Calculations with PBE in SIESTA gave the maximum atomic spin moment and formation energy of 7 crystals of space group Fd-3m, which are listed here. The column of mean atomic mass follows from composition alone.

| crystal | max. spin moment of an atom (μB) | formation energy (eV/atom) | mean atomic mass (u) |
|---|---|---|---|
| CdNiO2 | 1.544 | -0.828 | 51 |
| MgNiO2 | 1.554 | -1.724 | 29 |
| FeO2 | 1.795 | -1.148 | 29 |
| KFe2S6 | 1.834 | -0.239 | 38 |
| CoPd | 1.905 | 0.114 | 83 |
| MnO2 | 2.813 | -1.673 | 29 |
| Fe3O4 | 4.031 | -1.222 | 33 |

In these data, the maximum atomic spin moment gives no clear indication of the mean atomic mass. The maximum atomic spin moment of CdNiO2 (1.544 μB) is close to that of MgNiO2 (1.554 μB), whereas the mean atomic mass differs markedly, at 51 u and 29 u. At 4.031 μB, the maximum atomic spin moment of Fe3O4 is the largest in the set. That of CdNiO2, 1.544 μB, is the smallest.